**Calculated values: change in volume per atom and distance to the site's neighbours of point defects in crystals that contain titanium**

The table lists change in volume per atom and distance to the site's neighbours for 10 point defects in crystals that contain titanium. All values were calculated with SevenNet-l3i5 in SevenNet.

| crystal | crystal structure | defect | change in volume (%) | mean distance to neighbours (Å) |
|---|---|---|---|---|
| Sr2ZrTiO6 | I4/m | Y-doped, cell of 40 atoms | 1.6 | 2.23 |
| Ti5Se4 | I4/m | S-doped, cell of 27 atoms | -0.8 | 2.51 |
| TiZnO3 | R3c | 12.5% Al | -1.1 | 1.95 |
| TiNbPb2O6 | Pmm2 | 8.33% N | 3.2 | 2.06 |
| ZrTi3O8 | C222 | N-doped, cell of 36 atoms | 0.6 | 2.01 |
| HfTiCN | R3m | B-doped, cell of 28 atoms | 0.7 | 2.27 |
| HfTi7Si8 | Pm | V-doped, cell of 32 atoms | -0.6 | 2.60 |
| Ti3PtSi4 | Pm | Ta-doped, cell of 32 atoms | 0.1 | 2.70 |
| TiO | Pm-3m | N-doped, cell of 24 atoms | 0.5 | 1.96 |
| ZrTi2H3 | Ama2 | Mo-doped, cell of 24 atoms | -3.4 | 1.89 |

In this table, the change in volume per atom does not clearly track the distance to the site's neighbours. The mean distance to the site's neighbours is 2.04 Å for the 5 crystals that contain oxygen and 2.39 Å for the rest. Of these crystals, Ta-doped Ti3PtSi4 has the largest distance to the site's neighbours, at 2.70 Å. Mo-doped ZrTi2H3 has the smallest distance to the site's neighbours, at 1.89 Å.